Below are the electron affinity, surface energy and mean nearest-neighbour distance of 8 films with (10-10) faces. They come from PBE calculations in Quantum ESPRESSO.

| crystal | crystal structure | film | electron affinity (eV) | surface energy (J/m²) | mean nearest-neighbour distance (Å) |
|---|---|---|---|---|---|
| Sc2InN3(10-10) | P-3m1 | 11.2 Å | 3.4 | 2.609 | 2.14 |
| MgZnO2(10-10) | R-3m | 4.4 Å | 3.2 | 1.690 | 1.91 |
| GaN(10-10) | wurtzite | 11.2 Å | 4.2 | 1.556 | 1.91 |
| MgS(10-10) | P6_3mc | 7.0 Å | 3.9 | 0.582 | 2.40 |
| CdZnS2(10-10) | P6_3mc | 10.4 Å | 4.4 | 0.400 | 2.36 |
| Pb4SeS3(10-10) | R-3m | 4.9 Å | 3.4 | 0.236 | 2.78 |
| HgTe(10-10) | P3_121 | 10.9 Å | 4.2 | 0.136 | 2.76 |
| CsCdBr3(10-10) | P6_3/mmc | 6.8 Å | 2.6 | 0.067 | 2.98 |

The surface energy largely runs against the mean nearest-neighbour distance. Crystals with a larger mean nearest-neighbour distance mostly show a lower surface energy. Sc2InN3(10-10) and GaN(10-10) go against this trend. The mean nearest-neighbour distance of Sc2InN3(10-10) is larger (2.14 Å against 1.91 Å). Yet its surface energy is higher: 2.609 J/m² against 1.556 J/m².